With PBE in VASP 6.6.1, we calculate the defect formation energy, maximum gap near the Fermi level and maximum atomic spin moment of 9 strontium vacancies and list them below.

\begin{tabular}{lrrrrr}
\hline
crystal & crystal structure & defect & defect formation energy (eV) & max. gap near the Fermi level (eV) & max. spin moment of an atom (μB) \\
\hline
SrTiO3 & cubic perovskite & Sr vacancy, cell of 34 atoms & 8.278 & 1.801 & 0.10 \\
SrMn2O4 & I4\_1/a & Sr vacancy, cell of 27 atoms & 7.064 & 0.511 & 3.46 \\
BaSrF4 & Pmn2\_1 & Sr vacancy, cell of 23 atoms & 12.629 & 7.001 & 0.24 \\
Sr3LiSbO6 & R-3c & Sr vacancy, cell of 43 atoms & 8.136 & 3.194 & 0.12 \\
SrHfFe2O6 & R3 & Sr vacancy, cell of 39 atoms & 6.349 & 0.390 & 3.74 \\
SrO & rock salt & Sr vacancy, cell of 31 atoms & 1.727 & 3.519 & 0.20 \\
SrWO4 & I4\_1/a & Sr vacancy, cell of 23 atoms & 10.888 & 4.377 & 0.16 \\
Sr2ZrSnO6 & I4/m & Sr vacancy, cell of 29 atoms & 8.673 & 3.807 & 0.16 \\
Sr2Ta2O7 & Fd-3m & Sr vacancy, cell of 43 atoms & 7.766 & 2.440 & 0.51 \\
\hline
\end{tabular}

The defect formation energy ranges from 1.727 eV for the Sr vacancy in SrO to 12.629 eV for the Sr vacancy in BaSrF4. On the whole, the crystals with the larger maximum gap near the Fermi level also have the higher defect formation energy. The tendency fails for the Sr vacancy in SrO against the Sr vacancy in SrTiO3: the maximum gap near the Fermi level of the Sr vacancy in SrO is larger (3.519 eV versus 1.801 eV), and still its defect formation energy is lower (1.727 eV versus 8.278 eV). The defects are neutral, and their energies refer to atoms exchanged with the pure elements.